Table 1 gives calculated values of density, mean nearest-neighbour distance and minimum optical phonon frequency for 10 crystals that contain lithium. The calculations used CHGNet 0.3.0 and were run in the chgnet package. The mean atomic mass is included for reference. It is obtained from the formula rather than computed.

```
crystal       structure  density (g/cm³)  mean nearest-neighbour distance (Å)  min. optical phonon at Γ (cm⁻¹)  mean atomic mass (u)
LiMg7             P-6m2             1.63                                3.159                               68                  22.1
LiMg            WC type             1.23                                3.066                              127                  15.6
LiPt2       cubic Laves            12.75                                2.786                               23                 132.4
Li2ZnCdP2         P-4m2             4.02                                2.546                               57                  42.3
Li2TiCoO4          C2/m             4.09                                2.031                               75                  23.1
Li2HfWO6             C2             6.15                                1.998                               68                  47.2
Li2MoSnO6            R3             4.56                                1.992                               83                  32.5
LiNbFeBiO6           Pm             5.31                                1.946                               56                  46.1
LiNb2O5            Pnma             4.04                                1.903                             −172                  34.1
Li2TiTeO6          Pmm2             3.95                                1.885                               94                  28.5
```

The data show a tendency for the mean atomic mass and the minimum optical phonon frequency to move in opposite directions. A crystal with a higher mean atomic mass mostly has a lower minimum optical phonon frequency. The trend does not hold for Li2HfWO6 relative to LiNb2O5. The mean atomic mass is higher for Li2HfWO6 (47.2 u) than for LiNb2O5 (34.1 u). The minimum optical phonon frequency of Li2HfWO6 (68 cm⁻¹) is nonetheless higher than that of LiNb2O5 (−172 cm⁻¹). LiMg shows the highest minimum optical phonon frequency in the table, with 127 cm⁻¹. LiNb2O5 lies at the other end, with −172 cm⁻¹. Where a frequency in the table is negative, it should be read as imaginary. The structure is then not stable in this form.